## Gap between filled and empty levels and maximum atomic spin moment for a set of point defects in crystals that contain beryllium

The table below lists the gap between filled and empty levels and maximum atomic spin moment of 6 point defects in crystals that contain beryllium, as calculated with HSE06@PBE in GPAW 26.7.0. Prior to these calculations, all structures were relaxed with PBE.

\begin{tabular}{lrrrr}
\hline
crystal & crystal structure & defect & gap between filled and empty levels (eV) & max. spin moment of an atom (μB) \\
\hline
MgBe3O4 & Cm & Be vacancy (site 1 of 3), cell of 31 atoms & 0.29 & 0.3 \\
ZnBeO2 & I-42d & Zn vacancy, cell of 31 atoms & 1.62 & 0.3 \\
CsBe2BO3F2 & R32 & Ge-doped, cell of 36 atoms & 2.24 & 0.2 \\
KBe2BO3F2 & R32 & Ge-doped, cell of 36 atoms & 2.27 & 0.2 \\
BeBr2 & P3\_121 & B-doped, cell of 27 atoms & 2.64 & 0.2 \\
BeF2 & P3\_121 & F vacancy, cell of 26 atoms & 2.84 & 0.1 \\
\hline
\end{tabular}

A larger gap between filled and empty levels tends to go with a smaller maximum atomic spin moment in this table. The gap between filled and empty levels ranges from 0.29 eV for the Be vacancy in MgBe3O4 to 2.84 eV for the F vacancy in BeF2.